Below are 6 crystals of space group P-6m2 that contain germanium with their density and lattice parameter a. The values come from calculations with WC, run in SIESTA. The mean atomic mass was not calculated with the other values. It is taken from the formula.

| crystal | density (g/cm³) | a (Å) | mean atomic mass (u) |
|---|---|---|---|
| SiGe | 3.85 | 3.9333 | 50.4 |
| MgNi4Ge | 7.75 | 4.0636 | 55.3 |
| CdNi4Ge | 9.33 | 4.1325 | 70.0 |
| Ni4HgGe | 11.14 | 4.1552 | 84.7 |
| MgZnGeSb2 | 5.10 | 4.2805 | 81.2 |
| GeSn | 5.44 | 4.3414 | 95.7 |

Where the mean atomic mass is higher, the lattice parameter a is mostly larger as well. Compare Ni4HgGe and MgZnGeSb2. The mean atomic mass is higher for Ni4HgGe (84.7 u) than for MgZnGeSb2 (81.2 u). The lattice parameter a is smaller for Ni4HgGe (4.1552 Å) than for MgZnGeSb2 (4.2805 Å). Of these crystals, GeSn has the largest lattice parameter a, at 4.3414 Å. SiGe has the smallest lattice parameter a, at 3.9333 Å.